Computed longitudinal speed of sound, Young's modulus and Poisson's ratio in crystals that contain arsenic

We calculated the longitudinal speed of sound, Young's modulus and Poisson's ratio of 16 crystals that contain arsenic with PET-OMAD-S in UPET and give the results in the table.

| crystal | longitudinal speed of sound (km/s) | Young's modulus (GPa) | Poisson's ratio |
|---|---|---|---|
| Au3As (Cu3Au type) | 2.9 | 18 | 0.4761 |
| In4Sb2AsP (Cm) | 3.7 | 57 | 0.3050 |
| In2AsP (Imm2) | 4.1 | 81 | 0.3048 |
| GaIn3SbAs2P (Pm) | 4.0 | 65 | 0.2980 |
| Cd2SiGeAs3P (P1) | 4.6 | 80 | 0.2963 |
| AlIn2As3 (I-4m2) | 4.3 | 71 | 0.2945 |
| In5Sb4As (R3m) | 3.5 | 53 | 0.2933 |
| Al5InAs3P3 (Pm) | 5.8 | 92 | 0.2859 |
| Al7InAs3P5 (Cm) | 6.2 | 97 | 0.2838 |
| Y3Sc2InAs6 (P3m1) | 4.8 | 104 | 0.2786 |
| AlGa2InAs4 (I-42m) | 4.5 | 82 | 0.2777 |
| AlGa3InAs3P2 (Cm) | 5.0 | 91 | 0.2742 |
| AlGaAsP (I2_12_12_1) | 5.7 | 101 | 0.2708 |
| Ga2AsP (I-42d) | 5.1 | 104 | 0.2556 |
| NaFeAs (P4/nmm) | 4.3 | 76 | 0.2371 |
| B2SbAs (P-4m2) | 6.2 | 201 | 0.2077 |

No crystal here has a Poisson's ratio above that of Au3As, which is 0.4761, and none has one below that of B2SbAs, which is 0.2077. As a tendency, the crystals with the higher Young's moduli are those with the lower Poisson's ratios, with some exceptions. One case against the tendency: Al7InAs3P5 has a Young's modulus of 97 GPa and NaFeAs one of 76 GPa, but the Poisson's ratio of Al7InAs3P5 (0.2838) is higher than that of NaFeAs (0.2371). A calculation of this type cannot show that a crystal can be made. Several of the crystals here are so far only on paper.